For 15 crystals of space group P2_1/m, I computed the longitudinal speed of sound and shear modulus with the unnamed plane-wave code at the PBEsol level, and the results are collected in the following table.

```
crystal     longitudinal speed of sound (km/s)  shear modulus (GPa)
CsAg2BrCl2                                1.82                    5
YCdBrO2                                   3.90                   17
ZrInAgTe3                                 2.90                   19
Ba2ZnAsN                                  3.74                   24
BaSeO3                                    4.02                   26
TiSnO3                                    4.01                   27
ZrHfSe4                                   3.98                   33
ZrHfS4                                    4.93                   41
Ge2SnN4                                   6.49                   54
ZrHfO4                                    5.90                   72
NbMo                                      5.95                   83
Mg2CdO3                                   6.90                   83
Si2GeN4                                   9.54                  103
YAl2N3                                    7.88                  112
Nb4CN                                     7.06                  120
```

Among these crystals, the shear modulus reaches its maximum of 120 GPa for Nb4CN and its minimum of 5 GPa for CsAg2BrCl2. Crystals with a higher shear modulus mostly have a higher longitudinal speed of sound as well. Compared with BaSeO3, ZrHfSe4 has a higher shear modulus, 33 GPa against 26 GPa. Its longitudinal speed of sound, however, is lower: 3.98 km/s for ZrHfSe4 and 4.02 km/s for BaSeO3. Nb4CN and Si2GeN4 also depart from the tendency. Although the shear modulus of Nb4CN is higher, at 120 GPa compared with 103 GPa for Si2GeN4, its longitudinal speed of sound (7.06 km/s) is lower than that of Si2GeN4 (9.54 km/s). Crystals that contain nitrogen, of which there are 5, average 83 GPa in shear modulus, while the others average 41 GPa. The shear modulus decreases steadily along ZrHfO4 72 GPa, ZrHfS4 41 GPa, ZrHfSe4 33 GPa, where only one element changes, descending one group.